## Table of ionisation energy, electron affinity and band gap for films with (010) faces

This table contains calculated values of the ionisation energy, electron affinity and band gap for 21 films with (010) faces. The calculations were made with PBE0@PBE in GPAW 26.7.0. Structures relaxed beforehand with PBEsol were used.

```
crystal           crystal structure    film  ionisation energy (eV)  electron affinity (eV)  band gap (eV)
GeSnO4(010)                    Cmmm   9.8 Å                     8.9                   5.739            3.2
Ga3InP4(010)                     Cm   5.9 Å                     6.1                   4.357            1.7
AlGaIn2As3P(010)                 Cm   6.2 Å                     5.8                   4.216            1.6
GaInN2(010)                  Pmc2_1  17.5 Å                     6.3                   4.163            2.1
SiGeO4(010)                      Pc  21.2 Å                     9.8                   4.155            5.6
AlInAsP(010)                     Pm  14.3 Å                     6.0                   3.780            2.2
AlIn2SbP2(010)                 Imm2  10.6 Å                     5.3                   3.693            1.6
SnS(010)                       Pnma   8.0 Å                     5.9                   3.551            2.3
GaPN2O(010)                      Cm  13.2 Å                     8.6                   3.416            5.2
CsI3(010)                      Pnma   6.8 Å                     6.8                   3.282            3.5
SiGeN2O(010)                     Cc  11.3 Å                     7.9                   3.248            4.6
Al2In2As3P(010)                  Cm   4.1 Å                     6.2                   3.079            3.1
AlGaIn3As5(010)                  Cm   4.2 Å                     5.9                   3.055            2.9
YIn2N3(010)                    Immm   9.6 Å                     5.0                   3.023            2.0
AlGa2AsP2(010)                 Imm2   3.9 Å                     6.3                   2.924            3.4
Zn4SeS3(010)                     Cm   7.7 Å                     7.2                   2.804            4.4
LaTaO4(010)                    C2/c  17.1 Å                     8.5                   2.010            6.5
BaCl2(010)                     Pnma   4.7 Å                     9.2                   1.299            7.9
HfO2(010)                    P2_1/c  10.3 Å                     5.2                   1.229            4.0
ZrHfO4(010)                    Pmmn   5.4 Å                     6.2                   1.162            5.0
BaCSNCl(010)                 P2_1/m   6.9 Å                     6.5                   0.784            5.7
```

The ionisation energy mostly increases along with the band gap. This does not hold for HfO2(010) and GaInN2(010). The band gap of HfO2(010) is larger, 4.0 eV against 2.1 eV, while its ionisation energy is lower, 5.2 eV against 6.3 eV. The tendency is likewise not followed by ZrHfO4(010) when compared with GeSnO4(010). With 5.0 eV against 3.2 eV, the band gap of ZrHfO4(010) is larger, while its ionisation energy of 6.2 eV is lower than the ionisation energy of 8.9 eV found for GeSnO4(010).